**The gap between filled and empty levels and maximum atomic spin moment of point defects in crystals that contain barium**

What follows is a table of 10 point defects in crystals that contain barium together with their gap between filled and empty levels and maximum atomic spin moment. The values are not measured but calculated, using PBEsol as implemented in GPAW 26.7.0. The geometries on which these values rest were obtained earlier by relaxation with PBE.

| crystal | crystal structure | defect | gap between filled and empty levels (eV) | max. spin moment of an atom (μB) |
|---|---|---|---|---|
| Ba2HfTiO6 | Amm2 | 16.7% N | 0.000 | 0.3 |
| Ba2ZrTiO6 | P4mm | 16.7% N | 0.000 | 0.3 |
| BaSnO3 | cubic perovskite | V-doped, cell of 40 atoms | 0.000 | 0.8 |
| BaTiO3 | P4mm | Ti interstitial, −1% biaxial strain in the (001) plane, cell of 41 atoms | 0.000 | 0.9 |
| BaFeF4 | Cmc2_1 | Cu-doped, cell of 24 atoms | 0.000 | 3.7 |
| Ba2I2O | Ibam | 25% Se | 0.080 | 0.3 |
| Ba2ZrHfO6 | P4/mmm | P-doped, cell of 30 atoms | 0.086 | 0.3 |
| BaIF | P4/nmm | Te-doped, cell of 24 atoms | 0.155 | 0.3 |
| BaSeS | Cc | As-doped, cell of 24 atoms | 0.230 | 0.2 |
| BaBe3O4 | P-62c | Cl-doped, cell of 64 atoms | 0.512 | 0.0 |

A tendency can be seen between the two properties, in that a larger maximum atomic spin moment usually comes with a smaller gap between filled and empty levels. Grouping the crystals shows a mean gap between filled and empty levels of 0.000 eV for the 3 that contain titanium, set against 0.152 eV for all the others.